### The density of states near the Fermi level and density of crystals that contain strontium

The calculations cover 16 crystals that contain strontium. They were run with PBE+D3 in CP2K 2026.2. The table collects the resulting density of states near the Fermi level and density. The mean atomic mass follows from the formula, not from the calculations.

```
crystal,structure,DOS within 0.2 eV of the Fermi level (states/eV per atom),mean atomic mass (u),density (g/cm³)
Sr2Zn4InTl,R-3m,0.372,94.5,6.740
Sr2ZnBi2,Ibam,0.100,131.7,6.443
SrCd2S3,Cmmm,0.115,68.1,4.345
SrCuPbO3,Imm2,0.131,67.7,7.384
Sr2CuO3,Immm,0.121,47.8,5.357
SrAuSi3,I4mm,0.247,73.8,6.428
Sr2InTlHg4,R-3m,0.507,162.1,9.763
SrAl2Si2,P-3m1,0.113,39.6,2.953
SrPb,Cmcm,0.450,147.4,6.651
SrTl,CsCl type,0.575,146.0,7.118
SrMg,CsCl type,0.823,56.0,2.540
SrCdSi3,I4mm,0.302,56.9,4.498
SrCd,CsCl type,0.707,100.0,5.004
SrHg,CsCl type,0.631,144.1,7.670
SrAl2In2,Imm2,0.263,74.2,4.820
SrIn3,P6_3/mmc,0.607,108.0,6.246
```

The density is highest for Sr2InTlHg4 (9.763 g/cm³). It is lowest for SrMg (2.540 g/cm³). The mean atomic mass and the density tend to go together. A higher mean atomic mass mostly comes with a higher density.

One exception is SrIn3 against SrCuPbO3. SrIn3 has the higher mean atomic mass (108.0 u against 67.7 u). Yet its density is lower: 6.246 g/cm³ against 7.384 g/cm³. The atoms of SrIn3 are heavier than those of SrCuPbO3. Yet SrIn3 is the less dense of the two. The reason is volume. Each atom of SrIn3 takes up 28.7 Å³, against 15.2 Å³ for SrCuPbO3. Density is mean atomic mass over volume per atom, so the extra room decides. Split the table into two groups. The 3 crystals that contain thallium average 7.874 g/cm³ in density. The rest average 5.411 g/cm³. SrCd2S3 and SrCuPbO3 are a useful pair. They share nearly the same mean atomic mass (68.1 u and 67.7 u). Yet their density is clearly different (4.345 g/cm³ and 7.384 g/cm³).